Calculations with PBE in GPAW gave the formation energy and maximum atomic spin moment of 8 crystals that contain cobalt, which are listed in the table. Mean atomic masses were taken from the chemical formulas, not from the calculations.

| crystal | mean atomic mass (u) | formation energy (eV/atom) | max. spin moment of an atom (μB) |
|---|---|---|---|
| Al3Co2Ir (P4/mmm) | 65.17 | -0.69 | 0.074 |
| ZnCoTe2 (P3m1) | 94.88 | -0.08 | 1.657 |
| Co2Cu (CdI2 type) | 60.47 | 0.07 | 1.679 |
| Fe3Co5B4 (Amm2) | 42.12 | -0.26 | 2.189 |
| MnFe4Co2Ni3 (P4mm) | 57.23 | 0.00 | 2.620 |
| MnFe2Co4Ni5 (Pmm2) | 57.99 | -0.04 | 2.925 |
| MnCo4Ni3 (P-4m2) | 58.34 | 0.01 | 2.935 |
| Mn2CoAgSb2 (R3m) | 86.70 | 0.08 | 3.740 |

Crystals with a larger maximum atomic spin moment mostly had a higher formation energy as well. Against this, MnFe2Co4Ni5 had a larger maximum atomic spin moment than Co2Cu (2.925 μB and 1.679 μB), while its formation energy was lower (-0.04 eV/atom and 0.07 eV/atom). The largest maximum atomic spin moment in the table belonged to Mn2CoAgSb2 (3.740 μB), the smallest to Al3Co2Ir (0.074 μB).